### Crystals that contain tin: band gap and density

For 7 crystals that contain tin, the band gap and density given here were calculated with PBE, using VASP. The column giving the mean atomic mass follows from the formula and therefore carries no computational uncertainty.

```
crystal     structure  band gap (eV)  mean atomic mass (u)  density (g/cm³)
Zn13Au4Sn3         P1           0.44                   100              9.1
Sn3H           I4/mmm           0.00                    89              6.4
GeSn3Te4           Pm           0.19                   117              6.0
GeSn2Se3         Immm           0.33                    91              5.8
Sn5H            P-3m1           0.12                    99              4.9
Sn3P4            Cmmm           0.00                    69              4.5
BeSn2S3        P6/mmm           0.00                    57              3.6
```

With almost equal mean atomic mass, namely 100 u for Zn13Au4Sn3 and 99 u for Sn5H, the two crystals nevertheless show a clear difference in band gap: 0.44 eV and 0.12 eV. The mean atomic mass and the band gap tend to increase together: where the mean atomic mass is higher, the band gap is mostly larger too. The tendency does not hold for GeSn3Te4 and Zn13Au4Sn3. With a mean atomic mass of 117 u, GeSn3Te4 exceeds Zn13Au4Sn3 (100 u) in this respect, but its band gap of 0.19 eV is smaller than that of Zn13Au4Sn3, which is 0.44 eV.